Effective hole mass and band gap for a set of crystals that contain tin

Calculations with LDA in CP2K 2026.2 were carried out for 17 crystals that contain tin, and the resulting effective hole mass and band gap are tabulated below. Before the values were computed, the structures were relaxed with PBEsol. The mean atomic mass is not a result of the calculations but follows directly from the chemical formula.

| crystal | structure | hole mass (mₑ) | mean atomic mass (u) | band gap (eV) |
|---|---|---|---|---|
| Ge2SnTe2Se | P3m1 | 0.08 | 100 | 0.4 |
| Cs2Sn2Br3Cl3 | P4mm | 0.15 | 85 | 0.7 |
| TiSnPb2O6 | Fm-3m | 0.49 | 68 | 2.4 |
| TiSnPb2O6 | R3m | 0.70 | 68 | 2.5 |
| Sn2OF2 | P4_2/nmc | 1.32 | 58 | 2.0 |
| SnF2 | P4_12_12 | 1.84 | 52 | 3.1 |
| RbYSn2O6 | I-42m | 1.09 | 51 | 1.2 |
| Si4GeSn | Imm2 | 0.16 | 51 | 0.3 |
| KYSn2O6 | I-42m | 1.10 | 46 | 1.4 |
| Ge2SnN4 | Imma | 0.74 | 46 | 0.9 |
| SiSnC2 | P3m1 | 0.53 | 43 | 1.1 |
| GeSnO4 | Pmn2_1 | 1.51 | 43 | 0.8 |
| SnSiO4 | C222_1 | 3.14 | 35 | 2.9 |
| SiGeSnO6 | P1 | 3.48 | 35 | 2.9 |
| Mg4Si2GeSnN8 | P1 | 1.72 | 29 | 2.9 |
| Si3SnO8 | R3m | 1.86 | 28 | 3.0 |
| Si8GeSnC10 | Pm | 0.62 | 27 | 1.2 |

The largest effective hole mass in the table is found for SiGeSnO6, at 3.48 mₑ, and the smallest effective hole mass for Ge2SnTe2Se, at 0.08 mₑ. Crystals with a larger effective hole mass are generally found to have a larger band gap as well, although the trend is not followed in every case. The trend does not hold for GeSnO4 and TiSnPb2O6 (Fm-3m): although GeSnO4 has the larger effective hole mass of the two (1.51 mₑ against 0.49 mₑ), its band gap of 0.8 eV is smaller than the 2.4 eV of TiSnPb2O6 (Fm-3m). A mean effective hole mass of 1.63 mₑ is obtained for the 9 crystals that contain oxygen, and one of 0.73 mₑ for the rest. A calculation with LDA usually yields a band gap smaller than the measured one.